The table lists the mean nearest-neighbour distance and surface energy of 10 films with (11-20) faces that contain ruthenium. We calculate all values with PET-OMAD-S in UPET.

| crystal | crystal structure | film | mean nearest-neighbour distance (Å) | surface energy (J/m²) |
|---|---|---|---|---|
| RuMoN2(11-20) | P6_3/mmc | 5.8 Å | 2.02 | 2.0 |
| NiRuGe4(11-20) | R-3m | 6.1 Å | 2.42 | 1.1 |
| V2Ru3Ge2(11-20) | R3m | 6.2 Å | 2.45 | 2.2 |
| CuRu3(11-20) | P-6m2 | 4.1 Å | 2.45 | 3.1 |
| TiTaAl2Ru4(11-20) | R-3m | 4.3 Å | 2.50 | 2.6 |
| ZrHfRu2Sb2(11-20) | R3m | 4.4 Å | 2.50 | 1.5 |
| RhRu(11-20) | R-3m | 8.0 Å | 2.55 | 2.9 |
| RuRe(11-20) | R-3m | 5.4 Å | 2.55 | 3.2 |
| RuMo(11-20) | WC type | 6.8 Å | 2.58 | 2.9 |
| IrRu(11-20) | R-3m | 9.5 Å | 2.60 | 3.3 |

IrRu(11-20) has the largest mean nearest-neighbour distance in the table (2.60 Å), and RuMoN2(11-20) has the smallest mean nearest-neighbour distance (2.02 Å). The surface energy and the mean nearest-neighbour distance follow a common trend: where the surface energy is higher, the mean nearest-neighbour distance is usually larger too. Compared with ZrHfRu2Sb2(11-20), V2Ru3Ge2(11-20) has a higher surface energy (2.2 J/m² against 1.5 J/m²), yet a smaller mean nearest-neighbour distance (2.45 Å against 2.50 Å), contrary to the trend.